For 8 copper-doped crystals, the table lists substitution energy, distance to the site's neighbours and change in volume per atom as calculated at the MACE-MPA-0 level in MACE.

```json
[
  {"crystal": "AlNi", "crystal structure": "R-3m", "defect": "Cu-doped, +1.6% biaxial strain in the (0001) plane, cell of 32 atoms", "substitution energy (eV)": 0.6, "mean distance to neighbours (Å)": 2.6541, "change in volume (%)": 0.361},
  {"crystal": "Al3CoNi2", "crystal structure": "P-3m1", "defect": "Cu-doped, cell of 36 atoms", "substitution energy (eV)": 0.6, "mean distance to neighbours (Å)": 2.5428, "change in volume (%)": 0.560},
  {"crystal": "Ni2B", "crystal structure": "I4/mcm", "defect": "Cu-doped, cell of 24 atoms", "substitution energy (eV)": 0.6, "mean distance to neighbours (Å)": 2.4909, "change in volume (%)": 0.444},
  {"crystal": "PdPtS2", "crystal structure": "Pmm2", "defect": "Cu-doped, cell of 32 atoms", "substitution energy (eV)": 0.6, "mean distance to neighbours (Å)": 2.3250, "change in volume (%)": -0.352},
  {"crystal": "ZrNi2Si2", "crystal structure": "I4/mmm", "defect": "Cu-doped, cell of 25 atoms", "substitution energy (eV)": 0.8, "mean distance to neighbours (Å)": 2.3200, "change in volume (%)": 0.305},
  {"crystal": "MgZnO2", "crystal structure": "P3m1", "defect": "Cu-doped, cell of 36 atoms", "substitution energy (eV)": 2.2, "mean distance to neighbours (Å)": 2.0288, "change in volume (%)": -0.027},
  {"crystal": "CaZnO2", "crystal structure": "P3m1", "defect": "Cu-doped, cell of 48 atoms", "substitution energy (eV)": 4.9, "mean distance to neighbours (Å)": 2.2000, "change in volume (%)": -1.313},
  {"crystal": "Hf3N4", "crystal structure": "I-43d", "defect": "Cu-doped, cell of 28 atoms", "substitution energy (eV)": 6.9, "mean distance to neighbours (Å)": 2.3772, "change in volume (%)": -0.041}
]
```

Cu-doped AlNi has the largest distance to the site's neighbours in the table, at 2.6541 Å, and Cu-doped MgZnO2 the smallest, at 2.0288 Å. As a rule, a larger distance to the site's neighbours goes with a larger change in volume per atom in this table, with some exceptions. Cu-doped PdPtS2 and Cu-doped MgZnO2 go against this: Cu-doped PdPtS2 has the larger distance to the site's neighbours of the two (2.3250 Å against 2.0288 Å), yet its change in volume per atom is smaller (-0.352 % against -0.027 %). Mean distance to the site's neighbours: 2.5019 Å for the 4 crystals that contain nickel, 2.2328 Å for the rest.

Each defect is neutral, and its energy assumes that atoms are exchanged with the pure elements.